### Work function and surface energy: values for films with (100) faces

The following entries cover 9 films with (100) faces. Their work function and surface energy are calculated values, obtained with PBEsol in VASP.

\begin{tabular}{lrrrr}
\hline
crystal & crystal structure & film & work function (eV) & surface energy (J/m²) \\
\hline
Si3GeC2(100) & Imm2 & 4.8 Å & 5.200 & 1.8 \\
PtSi(100) & Pnma & 16.8 Å & 5.079 & 1.7 \\
FeNi3(100) & I4/mmm & 7.0 Å & 4.822 & 2.7 \\
AgSi4(100) & Fmmm & 4.9 Å & 4.636 & 0.4 \\
InPd2(100) & Pnma & 11.3 Å & 4.394 & 1.4 \\
CeIr2Si2(100) & I4/mmm & 6.1 Å & 4.260 & 2.2 \\
FeCo(100) & Cmmm & 4.2 Å & 4.053 & 3.0 \\
Al2Ga(100) & C2/m & 7.0 Å & 3.941 & 0.7 \\
Ca3Au(100) & Pnma & 3.9 Å & 2.723 & 0.6 \\
\hline
\end{tabular}

Of the crystals listed, FeCo(100) has the highest surface energy, at 3.0 J/m², and AgSi4(100) the lowest, at 0.4 J/m². Across the table, the surface energy does not follow the work function in any evident way.